Below are the volume per atom and minimum direct gap of 14 crystals of two elements. They were calculated with r2SCAN+D3(BJ). The program was the unnamed code.

| crystal | volume per atom (Å³) | minimum direct gap (eV) |
|---|---|---|
| Sb2O3 (P-3m1) | 13.9 | 0.96 |
| BiSe2 (C2/m) | 27.8 | 1.02 |
| HgSe (P3_221) | 26.4 | 1.16 |
| NbBr5 (I4/m) | 30.9 | 1.36 |
| CuF2 (Pbca) | 10.8 | 1.77 |
| Bi2O3 (P-3m1) | 15.1 | 1.92 |
| NbCl5 (I4/m) | 26.2 | 2.01 |
| AuBr (I4_1/amd) | 28.0 | 2.14 |
| Se2C (rutile) | 30.7 | 2.50 |
| GeO2 (rutile) | 9.2 | 2.60 |
| CdBr2 (R-3m) | 29.0 | 3.62 |
| La2O3 (P-3m1) | 16.3 | 4.35 |
| LaF3 (Pnma) | 14.2 | 7.30 |
| CO2 (P4_12_12) | 7.4 | 7.70 |

The minimum direct gap ranges from 0.96 eV for Sb2O3 to 7.70 eV for CO2. No clear link between the volume per atom and the minimum direct gap appears in this table.